Calculations with r2SCAN in VASP 6.6.1 supplied the mean nearest-neighbour distance and lattice parameter c shown for the 6 crystals of the NiAs type in this table.

<table>
<tr><th>crystal</th><th>mean nearest-neighbour distance (Å)</th><th>c (Å)</th></tr>
<tr><td>NiBi</td><td>2.6691</td><td>5.244</td></tr>
<tr><td>LiBi</td><td>2.7952</td><td>5.374</td></tr>
<tr><td>PtBi</td><td>2.8270</td><td>5.539</td></tr>
<tr><td>SiSn</td><td>2.8283</td><td>6.920</td></tr>
<tr><td>PdBi</td><td>2.8518</td><td>5.756</td></tr>
<tr><td>AuBi</td><td>2.9009</td><td>5.597</td></tr>
</table>

There is a broad tendency for the lattice parameter c to follow the mean nearest-neighbour distance, so that a larger mean nearest-neighbour distance mostly comes with a larger lattice parameter c. Not every pair follows it, however. For AuBi the mean nearest-neighbour distance is 2.9009 Å and for SiSn it is 2.8283 Å, so AuBi has the larger mean nearest-neighbour distance, but its lattice parameter c of 5.597 Å is smaller than the 6.920 Å found for SiSn. No crystal here exceeds SiSn in lattice parameter c, and none falls below NiBi, whose value of 5.244 Å compares with 6.920 Å for SiSn.